Here we look at 9 crystals of the CsCl type. For each one the table gives Fermi velocity, maximum zone-centre phonon frequency without LO shift and volume per atom, calculated with PBEsol using GPAW.

| crystal | mean Fermi velocity (×10⁵ m/s) | max. phonon at Γ, no LO shift (cm⁻¹) | volume per atom (Å³) |
|---|---|---|---|
| NbPt | 4.53 | 37.7 | 16.5 |
| InSn | 13.35 | 89.9 | 25.9 |
| HfPb | 3.40 | 119.3 | 22.6 |
| ZrRh | 5.58 | 164.4 | 17.3 |
| FePd | 2.77 | 184.8 | 13.6 |
| MnPt | 5.68 | 207.4 | 14.6 |
| ZnFe | 2.87 | 276.2 | 11.9 |
| LiIn | 12.38 | 307.1 | 18.6 |
| LiCd | 11.17 | 317.6 | 17.2 |

Of all the crystals here, InSn has the largest volume per atom, with 25.9 Å³. The smallest volume per atom is found for ZnFe, with 11.9 Å³. Compare the columns for Fermi velocity and volume per atom. Where the Fermi velocity is higher, the volume per atom is mostly larger too. Not every pair fits. Compare MnPt (Fermi velocity 5.68 ×10⁵ m/s, volume per atom 14.6 Å³) with HfPb (Fermi velocity 3.40 ×10⁵ m/s, volume per atom 22.6 Å³). The Fermi velocity is higher for MnPt, and yet the volume per atom is smaller.